Results for sheets that contain vanadium: maximum atomic spin moment and density of states near the Fermi level

The table lists the maximum atomic spin moment and density of states near the Fermi level of 8 sheets that contain vanadium, calculated with r2SCAN in VASP. Before these calculations, all structures had been relaxed with PBE+D3(BJ).

```
crystal,form,max. spin moment of an atom (μB),DOS within 0.2 eV of the Fermi level (states/eV per atom)
TaVSnS6,single layer,1.67,0.434
VSnSeS3,2 layers,1.23,0.434
VSe2,2 layers,1.19,0.434
ZrVTe2Se2,single layer,1.67,0.353
HfVTe4,2 layers,1.76,0.349
ZrHfVTe6,single layer,1.83,0.343
VMo2Se2S4,2 layers,0.74,0.221
VS2,4 layers,1.01,0.134
```

The largest maximum atomic spin moment in the table belongs to ZrHfVTe6, at 1.83 μB, and the smallest to VMo2Se2S4, at 0.74 μB. In this table, the density of states near the Fermi level and the maximum atomic spin moment show no clear relation. Of the crystals listed, 3 contain tellurium. Their mean maximum atomic spin moment is 1.75 μB, while that of the others is 1.17 μB.